None of the numbers in this table were measured. They are the density, volume per atom and band gap of 6 crystals of space group P-3m1 that contain chlorine, computed with PBE+D3(BJ) in VASP 6.6.1. Band gaps from PBE+D3(BJ) generally fall short of the measured ones.

```json
[
  {"crystal": "MgB2Cl8", "density (g/cm³)": 2.0, "volume per atom (Å³)": 24.5, "band gap (eV)": 3.52},
  {"crystal": "K3BrCl2", "density (g/cm³)": 2.6, "volume per atom (Å³)": 28.0, "band gap (eV)": 4.72},
  {"crystal": "Nb3Cl8", "density (g/cm³)": 3.9, "volume per atom (Å³)": 21.6, "band gap (eV)": 0.00},
  {"crystal": "CdCl2", "density (g/cm³)": 4.0, "volume per atom (Å³)": 25.2, "band gap (eV)": 3.49},
  {"crystal": "GaSbCl", "density (g/cm³)": 5.1, "volume per atom (Å³)": 24.5, "band gap (eV)": 0.00},
  {"crystal": "TaAsCl", "density (g/cm³)": 8.6, "volume per atom (Å³)": 18.8, "band gap (eV)": 0.00}
]
```

The band gap and the volume per atom are broadly linked, in that crystals with a larger band gap mostly show a larger volume per atom. Compare MgB2Cl8 and CdCl2: the band gap is larger for MgB2Cl8 (3.52 eV, against 3.49 eV), while the volume per atom is smaller (24.5 Å³, against 25.2 Å³).